# Crystals that contain arsenic: volume per atom and minimum optical phonon frequency

For 11 crystals that contain arsenic, we calculated the volume per atom and minimum optical phonon frequency with SevenNet-0 in SevenNet 0.13.0, and the results are listed in the table.

| crystal | structure | volume per atom (Å³) | min. optical phonon at Γ (cm⁻¹) |
|---|---|---|---|
| Ga2Sb2As3P | R3m | 27.9 | -25.6 |
| GaInAs2 | P-4m2 | 26.7 | 69.0 |
| AlGa2SbAs2 | P3m1 | 25.5 | 47.8 |
| CaMgAsCl | Pmm2 | 25.2 | 69.4 |
| LuPb2AsS6 | P4/mmm | 24.5 | -231.6 |
| Al5InAs6 | Pmm2 | 24.4 | 51.7 |
| Al2Ga4As3P3 | P-4m2 | 22.2 | 53.8 |
| AlGa2AsP2 | Cm | 21.7 | 90.3 |
| AlGa4As4N | R3m | 21.4 | 36.5 |
| ScBAs2 | Amm2 | 18.2 | -269.9 |
| ZnAgAsO4 | I-4 | 15.6 | 50.9 |

Of all the crystals listed, AlGa2AsP2 has the highest minimum optical phonon frequency (90.3 cm⁻¹) and ScBAs2 the lowest (-269.9 cm⁻¹). In this table there is no clear relation between minimum optical phonon frequency and volume per atom. The minimum optical phonon frequency hardly differs between Al5InAs6 (51.7 cm⁻¹) and ZnAgAsO4 (50.9 cm⁻¹). The volume per atom, on the other hand, does: 24.4 Å³ against 15.6 Å³. In the table of phonon frequencies, a negative value stands for an imaginary frequency. An imaginary frequency tells us that the structure is not stable in this form. Calculations of this kind do not show whether all of these crystals can be made. Some of them exist only on paper.